**Notes on work function and density of states near the Fermi level in films with (110) faces**

The table lists work function and density of states near the Fermi level for 10 films with (110) faces, all calculated with rev-vdW-DF2 in VASP. Geometries: taken from a prior relaxation with r2SCAN.

| crystal | crystal structure | film | work function (eV) | DOS within 0.2 eV of the Fermi level (states/eV per atom) |
|---|---|---|---|---|
| GaSnTe2(110) | P4/mmm | 12.2 Å | 4.7 | 0.475 |
| Zr2AsN(110) | P4/mmm | 10.1 Å | 4.0 | 0.476 |
| PdPt(110) | P4/mmm | 13.6 Å | 5.7 | 1.900 |
| Nb2Mo3(110) | I4/mmm | 6.7 Å | 4.8 | 1.123 |
| TiNbC2(110) | P4/mmm | 8.8 Å | 4.2 | 0.259 |
| ZrAg(110) | P4/nmm | 9.7 Å | 4.4 | 0.818 |
| TiTaRu2(110) | P4/mmm | 6.5 Å | 4.8 | 0.797 |
| Ti2CuRu(110) | P4/mmm | 8.6 Å | 4.5 | 0.963 |
| Hf2TiC3(110) | I4/mmm | 9.1 Å | 4.3 | 0.167 |
| NbAlRu2(110) | Heusler | 8.7 Å | 4.7 | 0.586 |

On the whole, crystals with a higher density of states near the Fermi level also have a larger work function, though not without exception. Compare ZrAg(110) with GaSnTe2(110): ZrAg(110) has the higher density of states near the Fermi level (0.818 states/eV per atom against 0.475 states/eV per atom) but the smaller work function (4.4 eV against 4.7 eV). Of all entries, PdPt(110) shows the largest work function (5.7 eV) and Zr2AsN(110) the smallest (4.0 eV).